Computed surface energy and work function for a set of films with (10-10) faces

The table below collects the surface energy and work function of 9 films with (10-10) faces, all of which were calculated with PBEsol in Quantum ESPRESSO.

| crystal | crystal structure | film | surface energy (J/m²) | work function (eV) |
|---|---|---|---|---|
| Al2Cu(10-10) | CdI2 type | 12.3 Å | 1.256 | 4.13 |
| YAgSi(10-10) | P-62m | 18.0 Å | 1.671 | 2.97 |
| CoNi2Si6(10-10) | P-3m1 | 9.8 Å | 1.822 | 4.85 |
| CaNi2Si(10-10) | P6_3/mmc | 6.8 Å | 1.857 | 3.48 |
| PdPtSi(10-10) | P-62m | 11.1 Å | 1.863 | 4.95 |
| CuScO2(10-10) | R-3m | 3.7 Å | 2.160 | 4.52 |
| Zr2AlC(10-10) | P6_3/mmc | 5.7 Å | 2.273 | 4.14 |
| HfMoP(10-10) | P-62m | 17.8 Å | 2.543 | 3.99 |
| TaN(10-10) | P-62m | 12.0 Å | 2.999 | 4.44 |

For the crystals considered here, knowing the surface energy says little about the work function, as no consistent relation between them can be seen. Within this set, TaN(10-10) has the highest surface energy, at 2.999 J/m², whereas Al2Cu(10-10) has the lowest surface energy, at 1.256 J/m².